Calculated formation energy, density and mean nearest-neighbour distance of crystals that contain aluminium

Below, 14 crystals that contain aluminium are compared by their formation energy, density and mean nearest-neighbour distance, each calculated with PET-MAD-S 1.6 as implemented in UPET.

```json
[
  {"crystal": "AlAg6Bi", "structure": "Pmm2", "formation energy (eV/atom)": 0.06, "density (g/cm³)": 9.8, "mean nearest-neighbour distance (Å)": 2.87},
  {"crystal": "HfZn3AlGa2", "structure": "C2/m", "formation energy (eV/atom)": -0.17, "density (g/cm³)": 7.2, "mean nearest-neighbour distance (Å)": 2.76},
  {"crystal": "AlGaBi2", "structure": "P3m1", "formation energy (eV/atom)": 0.00, "density (g/cm³)": 6.6, "mean nearest-neighbour distance (Å)": 2.75},
  {"crystal": "TiAl2Ag", "structure": "P3m1", "formation energy (eV/atom)": -0.04, "density (g/cm³)": 5.3, "mean nearest-neighbour distance (Å)": 2.75},
  {"crystal": "V2Al5", "structure": "P4/mbm", "formation energy (eV/atom)": -0.23, "density (g/cm³)": 3.7, "mean nearest-neighbour distance (Å)": 2.64},
  {"crystal": "Al4Sb3P", "structure": "Pmm2", "formation energy (eV/atom)": -0.34, "density (g/cm³)": 3.9, "mean nearest-neighbour distance (Å)": 2.54},
  {"crystal": "Al2GaInSbAs3", "structure": "P1", "formation energy (eV/atom)": -0.42, "density (g/cm³)": 4.7, "mean nearest-neighbour distance (Å)": 2.51},
  {"crystal": "AlIn2As2P", "structure": "Cm", "formation energy (eV/atom)": -0.46, "density (g/cm³)": 4.7, "mean nearest-neighbour distance (Å)": 2.46},
  {"crystal": "Sc3AlInN5", "structure": "R3m", "formation energy (eV/atom)": -1.56, "density (g/cm³)": 5.3, "mean nearest-neighbour distance (Å)": 2.20},
  {"crystal": "LaSc2AlN4", "structure": "I-4m2", "formation energy (eV/atom)": -1.44, "density (g/cm³)": 5.1, "mean nearest-neighbour distance (Å)": 2.17},
  {"crystal": "Y3AlN4", "structure": "P-43m", "formation energy (eV/atom)": -1.55, "density (g/cm³)": 4.5, "mean nearest-neighbour distance (Å)": 2.08},
  {"crystal": "Sc3Al2InN6", "structure": "Amm2", "formation energy (eV/atom)": -1.49, "density (g/cm³)": 4.3, "mean nearest-neighbour distance (Å)": 2.01},
  {"crystal": "GaAl3N4", "structure": "P-43m", "formation energy (eV/atom)": -1.40, "density (g/cm³)": 4.0, "mean nearest-neighbour distance (Å)": 1.90},
  {"crystal": "AlB3P2N2", "structure": "Amm2", "formation energy (eV/atom)": -0.24, "density (g/cm³)": 3.1, "mean nearest-neighbour distance (Å)": 1.77}
]
```

Broadly, crystals with a higher formation energy also tend to have a larger mean nearest-neighbour distance. Not every crystal follows this pattern. Compare AlB3P2N2 and Sc3AlInN5, whose formation energy values are -0.24 eV/atom and -1.56 eV/atom, respectively. Although the formation energy of AlB3P2N2 is higher, its mean nearest-neighbour distance (1.77 Å) is smaller than that of Sc3AlInN5 (2.20 Å). On average, the formation energy comes to -1.28 eV/atom for the 6 crystals that contain nitrogen and to -0.20 eV/atom for the others.